We calculate the degree of spin polarisation near the Fermi level and net spin moment per atom of 10 crystals of four elements with r2SCAN in VASP, and the following table reports the results. Before these calculations, we relax the crystal structures with PBEsol.

\begin{tabular}{lrrr}
\hline
crystal & structure & degree of spin polarisation (\%) & net moment per atom (μB) \\
\hline
Cs2NaNiF6 & Fm-3m & 100 & 0.100 \\
HfRuPb2O6 & I4mm & 100 & 0.200 \\
Rb2KVF6 & Fm-3m & 100 & 0.200 \\
Na2OsBr3Cl3 & Fmm2 & 100 & 0.222 \\
K2OsBr3Cl3 & Fmm2 & 100 & 0.222 \\
CaLaCo2O6 & Fm-3m & 82 & 0.406 \\
CaTiCd4Sb4 & P2/m & 61 & 0.194 \\
LaYFe2O6 & I-42m & 37 & 0.834 \\
MnCoNi2B2 & Fmm2 & 27 & 0.757 \\
MnCr4FeB4 & P4/m & 14 & 0.548 \\
\hline
\end{tabular}

Crystals with a higher degree of spin polarisation near the Fermi level mostly have a smaller net spin moment per atom. One exception concerns Na2OsBr3Cl3 and CaTiCd4Sb4: Na2OsBr3Cl3 has the higher degree of spin polarisation near the Fermi level, 100 % compared with 61 %, but its net spin moment per atom, 0.222 μB, is larger than the 0.194 μB of CaTiCd4Sb4.